**Films that contain lanthanum: surface energy, minimum direct gap, ionisation energy and electron affinity**

For 15 films that contain lanthanum, the surface energy, minimum direct gap, ionisation energy and electron affinity listed here were obtained from calculations with r2SCAN, carried out in the unnamed plane-wave code.

| crystal | crystal structure | film | surface energy (J/m²) | minimum direct gap (eV) | ionisation energy (eV) | electron affinity (eV) |
|---|---|---|---|---|---|---|
| LaSi(010) | Pnma | 4.0 Å | 0.9 | 0.57 | 2.6 | 2.215 |
| LaZnPO(101) | P4/nmm | 7.3 Å | 0.9 | 1.44 | 3.0 | 1.559 |
| LaH3(110) | Fm-3m | 7.8 Å | 0.8 | 1.49 | 3.1 | 1.638 |
| LaNiBi(110) | half-Heusler | 11.7 Å | 1.0 | 0.21 | 3.4 | 3.224 |
| La5As4P(010) | Immm | 6.1 Å | 0.6 | 0.37 | 3.7 | 3.370 |
| LaAs(001) | rock salt | 6.1 Å | 0.6 | 0.38 | 3.8 | 3.375 |
| LaHS(100) | P4/nmm | 16.3 Å | 1.0 | 0.86 | 3.9 | 3.010 |
| LaSO(110) | Cmce | 8.0 Å | 1.0 | 2.38 | 3.9 | 1.642 |
| LaAgSO(100) | P4/nmm | 8.2 Å | 0.9 | 1.58 | 4.1 | 2.540 |
| La3LuO6(010) | Cm | 7.7 Å | 1.0 | 3.24 | 4.2 | 0.986 |
| LaYO3(11-20) | P-3m1 | 3.8 Å | 1.1 | 3.32 | 4.5 | 1.226 |
| KLaTi2O6(100) | I-42m | 5.5 Å | 0.9 | 3.57 | 5.2 | 1.754 |
| LaClO(100) | P4/nmm | 8.3 Å | 0.7 | 4.95 | 6.0 | 1.276 |
| LaTaO4(010) | C2/c | 17.1 Å | 1.2 | 4.40 | 7.1 | 2.746 |
| LaTaSi2O8(100) | I-4m2 | 6.9 Å | 0.6 | 3.66 | 7.4 | 3.873 |

The minimum direct gap ranges from 0.21 eV for LaNiBi(110) to 4.95 eV for LaClO(100). Taken as a whole, the table shows a larger minimum direct gap for crystals whose ionisation energy is higher. The tendency does not hold for LaNiBi(110) and LaSi(010). With an ionisation energy of 3.4 eV, LaNiBi(110) lies above LaSi(010) at 2.6 eV, yet the minimum direct gap of LaNiBi(110) is smaller, with 0.21 eV against 0.57 eV. Another departure concerns La5As4P(010) and LaZnPO(101). Although La5As4P(010) possesses the higher ionisation energy of the two, 3.7 eV as opposed to 3.0 eV, its minimum direct gap of 0.37 eV is smaller than that of LaZnPO(101), which is 1.44 eV. The mean minimum direct gap is 3.17 eV for the 9 crystals that contain oxygen, as against 0.65 eV for the rest of the table.